Here are the lattice parameter c, band gap and volume per atom I got for 6 crystals of space group Cm. All values were calculated in the unnamed plane-wave code with r2SCAN+D3(BJ).

```json
[
  {"crystal": "Hf4Te5S3", "c (Å)": 6.6800, "band gap (eV)": 0.0, "volume per atom (Å³)": 28.19},
  {"crystal": "Zr4Te5S3", "c (Å)": 6.6359, "band gap (eV)": 0.0, "volume per atom (Å³)": 28.36},
  {"crystal": "Ti4Te5S3", "c (Å)": 6.5723, "band gap (eV)": 0.0, "volume per atom (Å³)": 24.54},
  {"crystal": "Si2GeSn3N8", "c (Å)": 5.9709, "band gap (eV)": 1.7, "volume per atom (Å³)": 10.88},
  {"crystal": "Li3AlGa2O6", "c (Å)": 5.3908, "band gap (eV)": 1.8, "volume per atom (Å³)": 10.32},
  {"crystal": "Zn2SeS", "c (Å)": 6.3732, "band gap (eV)": 2.4, "volume per atom (Å³)": 20.77}
]
```

Crystals with a larger lattice parameter c mostly had a larger volume per atom as well. One exception was Hf4Te5S3: its lattice parameter c was larger than that of Zr4Te5S3 (6.6800 Å against 6.6359 Å), yet its volume per atom was smaller (28.19 Å³ against 28.36 Å³).